Point defects in crystals that contain tungsten, with change in volume per atom, maximum gap near the Fermi level and substitution energy

The table lists change in volume per atom, maximum gap near the Fermi level and substitution energy for 15 point defects in crystals that contain tungsten. All values were calculated with PBE+D3(BJ) in VASP.

| crystal | crystal structure | defect | change in volume (%) | max. gap near the Fermi level (eV) | substitution energy (eV) |
|---|---|---|---|---|---|
| WSe2 | P6_3/mmc | As-doped, +4.5% biaxial strain in the (0001) plane, cell of 24 atoms | −1.20 | 0.237 | 1.380 |
| WMo2Se3S3 | Cm | As-doped, cell of 27 atoms | −1.10 | 0.623 | 1.301 |
| W3MoTe2Se6 | P3m1 | As-doped, cell of 48 atoms | −0.94 | 0.614 | 0.441 |
| W3MoSe4S4 | P-6m2 | Cl-doped, cell of 36 atoms | −0.63 | 0.488 | 0.723 |
| WMoSe4 | P-6m2 | Cl-doped, −1.6% biaxial strain in the (0001) plane, cell of 24 atoms | −0.27 | 0.594 | 0.696 |
| W2Mo2SeS7 | Cm | Cl-doped, cell of 24 atoms | −0.11 | 0.572 | 1.466 |
| W4SeS7 | P3m1 | Cl-doped, cell of 48 atoms | 0.02 | 0.291 | 1.679 |
| WMoTe2S2 | P-6m2 | Nb-doped, cell of 24 atoms | 0.06 | 0.375 | −1.360 |
| WSeS | P-6m2 | Cl-doped, cell of 24 atoms | 0.30 | 0.547 | 1.679 |
| W3MoS8 | Pmm2 | Nb-doped, cell of 24 atoms | 0.32 | 0.598 | −0.672 |
| WMoS4 | Pmma | Nb-doped, cell of 24 atoms | 0.39 | 0.593 | −0.475 |
| W4TeSe7 | P3m1 | Sb-doped, cell of 48 atoms | 0.40 | 0.749 | 2.042 |
| WMoSeS3 | P3m1 | Nb-doped, cell of 24 atoms | 0.48 | 0.592 | −0.362 |
| W3MoSe5S3 | P3m1 | Sb-doped, cell of 36 atoms | 0.56 | 0.497 | 2.116 |
| WMoSe2S2 | P-6m2 | Br-doped, cell of 24 atoms | 1.09 | 0.527 | 1.894 |

The substitution energy and the change in volume per atom vary independently of each other in this set, as far as can be seen. At 1.09 %, the change in volume per atom of Br-doped WMoSe2S2 is the largest in the table. The smallest is that of As-doped WSe2, at −1.20 %. Neutral defects are considered. Energies are given for atoms exchanged with the pure elements.